### Bulk modulus and lattice parameter a in crystals of the Cu3Au type

Below are bulk modulus and lattice parameter a for 11 crystals of the Cu3Au type. All values come from MACE-MPA-0 calculations run in MACE.

| crystal | bulk modulus (GPa) | a (Å) |
|---|---|---|
| NbRu3 | 247.89 | 3.9209 |
| YGa3 | 62.53 | 4.2835 |
| ZrNi3 | 177.69 | 3.7630 |
| CdPt3 | 170.69 | 4.0391 |
| PdIr3 | 327.66 | 3.8720 |
| GdPt3 | 179.66 | 4.1614 |
| LaGa3 | 56.16 | 4.4696 |
| Au3Pt | 158.92 | 4.1146 |
| NiAu3 | 138.39 | 4.0287 |
| ScGa3 | 84.32 | 4.1262 |
| Co3Au | 180.04 | 3.7018 |

The bulk modulus ranges from 56.16 GPa for LaGa3 to 327.66 GPa for PdIr3. A larger lattice parameter a tends to come with a lower bulk modulus. The trend does not always hold. GdPt3 has a larger lattice parameter a than NiAu3 (4.1614 Å against 4.0287 Å), yet its bulk modulus is higher: 179.66 GPa compared with 138.39 GPa. The series ScGa3 84.32 GPa, YGa3 62.53 GPa, LaGa3 56.16 GPa replaces one element by the one below it in its group, and the bulk modulus decreases every time.